In this example, 10 crystals of four elements are compared. Their formation energy and volume per atom were calculated with PBEsol, using Quantum ESPRESSO. No calculation is needed for the mean atomic mass, since it follows from the formula of each crystal.

| crystal | structure | formation energy (eV/atom) | mean atomic mass (u) | volume per atom (Å³) |
|---|---|---|---|---|
| AlGaInSb3 | Imm2 | -0.0881 | 96.13 | 30.60 |
| GaInSbN | Pmm2 | 0.0636 | 80.08 | 20.68 |
| Hf2GePbO6 | P4/mmm | -2.4088 | 73.28 | 13.69 |
| MgCr4CdSe8 | F-43m | -0.5930 | 69.75 | 21.55 |
| SrCa2SbN | P4/mmm | -1.1114 | 60.71 | 23.84 |
| Sr2HfTiO6 | P4/mbm | -3.3710 | 49.76 | 12.52 |
| YScInN3 | P-3m1 | -1.2448 | 48.45 | 12.63 |
| Ti4V3MoN4 | Pmm2 | -1.1777 | 41.36 | 11.68 |
| SrCaMn2O6 | P4/mmm | -2.3325 | 33.36 | 10.58 |
| AlBAsN | Pmm2 | -0.2918 | 31.68 | 12.13 |

The largest volume per atom in the table is found for AlGaInSb3 (30.60 Å³), and the smallest volume per atom for SrCaMn2O6 (10.58 Å³). A higher mean atomic mass mostly goes with a larger volume per atom in this table, but not in every case. The trend does not hold everywhere. Compared with SrCa2SbN, GaInSbN has a higher mean atomic mass (80.08 u against 60.71 u), but its volume per atom is smaller (20.68 Å³ against 23.84 Å³).